We calculated the formation energy, transverse speed of sound and Young's modulus of 10 crystals of 5 elements with MACE-MPA-0 in MACE, and the table collects the results.

| crystal | formation energy (eV/atom) | transverse speed of sound (km/s) | Young's modulus (GPa) |
|---|---|---|---|
| YNbSiGeO8 (I-4m2) | -2.720 | 3.9 | 197 |
| KBaHfNbO6 (F-43m) | -3.075 | 3.9 | 245 |
| ZrHfCo2Ni2Si4 (C222) | -0.783 | 3.5 | 230 |
| NaLiHf4Bi2O12 (Pm) | -2.847 | 3.0 | 193 |
| MnCo2Ni2Pt2Ru (P4/mmm) | -0.044 | 2.9 | 262 |
| Ni2PdPtSi2Ge2 (Pm) | -0.463 | 2.5 | 151 |
| CaMgSnPBr3 (Pmmm) | -1.139 | 2.1 | 44 |
| CdCu2SnSe3S (Cm) | -0.391 | 1.9 | 49 |
| Mg2ZnCd3Te2Se4 (Cm) | -0.787 | 1.8 | 43 |
| Sn8Pb2Te8SeS (Cmmm) | -0.346 | 1.7 | 50 |

A mean transverse speed of sound of 1.8 km/s holds for the 3 crystals that contain selenium, against 3.1 km/s for the rest. Comparing any two crystals, the one with the higher Young's modulus usually has the higher transverse speed of sound too.

For MnCo2Ni2Pt2Ru and YNbSiGeO8, the Young's modulus is 262 GPa and 197 GPa, and the transverse speed of sound is 2.9 km/s and 3.9 km/s. Here the crystal with the higher Young's modulus has the lower transverse speed of sound, against the tendency. A second case of this kind involves Sn8Pb2Te8SeS and CaMgSnPBr3. Here Sn8Pb2Te8SeS has the higher Young's modulus (50 GPa versus 44 GPa), and still the transverse speed of sound of Sn8Pb2Te8SeS, 1.7 km/s, is lower than that of CaMgSnPBr3, 2.1 km/s.

Calculations of this kind do not show whether all of these crystals can be made. Some of them exist only on paper.